## Calculated elastic constant C33, lattice parameter c and elastic constant C12 for crystals of space group P-6

Below are elastic constant C33, lattice parameter c and elastic constant C12 for 6 crystals of space group P-6. The values come from PET-OMat-S+D3(BJ) calculations run in UPET.

```
crystal   C33 (GPa)   c (Å)  C12 (GPa)
V3In3N8         223  3.2856     131.38
Ge3Sn3N8        268  3.2500      58.41
Zr3Si3N8        281  3.1462     114.98
Hf3Si3N8        319  3.1451     138.95
Ti3Si3N8        360  3.0370     158.13
Si3Ge3N8        456  2.9997     157.16
```

Crystals with a higher elastic constant C12 mostly have a higher elastic constant C33 as well. Against the trend, V3In3N8 has a higher elastic constant C12 than Ge3Sn3N8, 131.38 GPa against 58.41 GPa, and an elastic constant C33 that is lower, 223 GPa against 268 GPa. No steady trend in elastic constant C12 appears down the group: Ti3Si3N8 158.13 GPa, Zr3Si3N8 114.98 GPa, Hf3Si3N8 138.95 GPa.